All maximum shift of a host atom and maximum gap near the Fermi level values in the following table come from r2SCAN calculations in the unnamed code. The table covers 9 point defects in crystals that contain magnesium.

```
crystal	crystal structure	defect	max. shift of a host atom (Å)	max. gap near the Fermi level (eV)
MgZn5Te3S3	Pm	Zn-on-Te antisite (site 1 of 3), cell of 24 atoms	0.5	0.207
Mg3Pb4Se4S3	R3m	Pb vacancy (site 1 of 4), cell of 41 atoms	0.2	0.887
MgZnCdTe3	P3m1	Zn-on-Mg antisite (site 2 of 2), cell of 48 atoms	0.1	1.508
Mg4ZnCdO6	Pm	O vacancy (next to 5 Mg and 1 Zn), cell of 23 atoms	0.5	1.987
MgZn2Te3	Imm2	Mg vacancy, cell of 29 atoms	0.3	2.065
MgZn4Se4S	R3m	Se vacancy (site 3 of 4), cell of 29 atoms	0.6	2.070
Mg2ZnO3	P2/m	O vacancy (site 4 of 4), cell of 47 atoms	0.3	2.495
MgZnO2	Pmc2_1	O vacancy (site 1 of 2), cell of 31 atoms	0.3	2.631
Mg2Zn3S5	R3m	Mg-on-Zn antisite (site 3 of 3), cell of 30 atoms	0.1	3.100
```

In this table, maximum shift of a host atom and maximum gap near the Fermi level are not related in any clear way. No crystal in the table has a maximum gap near the Fermi level above that of the Mg-on-Zn antisite in Mg2Zn3S5 (3.100 eV) or below that of the Zn-on-Te antisite in MgZn5Te3S3 (0.207 eV). Among the 3 crystals that contain tellurium, the maximum gap near the Fermi level averages 1.260 eV. The remaining crystals average 2.195 eV.